We report the change in volume per atom and maximum gap near the Fermi level of 6 point defects in crystals that contain tungsten, calculated at the PBEsol level with Quantum ESPRESSO.

| crystal | crystal structure | defect | change in volume (%) | max. gap near the Fermi level (eV) |
|---|---|---|---|---|
| ZnWO4 | F-43m | 12.5% V | −0.973 | 4.0 |
| CaWO4 | I4_1/a | Nb-doped, cell of 24 atoms | −0.484 | 3.8 |
| Li2ZrWO6 | R3 | Nb-doped, cell of 40 atoms | 0.674 | 3.1 |
| WSnO5 | C2 | In-doped, cell of 28 atoms | 1.310 | 2.4 |
| WO3 | ReO3 type | 11.1% Ta | 1.026 | 0.9 |
| WMoO6 | Cmcm | Ta-doped, cell of 32 atoms | 0.719 | 0.5 |

A larger maximum gap near the Fermi level mostly goes with a smaller change in volume per atom, though not in every case. An exception is In-doped WSnO5, whose maximum gap near the Fermi level of 2.4 eV exceeds that of Ta-doped WMoO6 (0.5 eV), yet whose change in volume per atom (1.310 %) is larger than that of Ta-doped WMoO6 (0.719 %). Among all entries, ZnWO4 with 12.5% V has the largest maximum gap near the Fermi level at 4.0 eV, while Ta-doped WMoO6 has the smallest at 0.5 eV.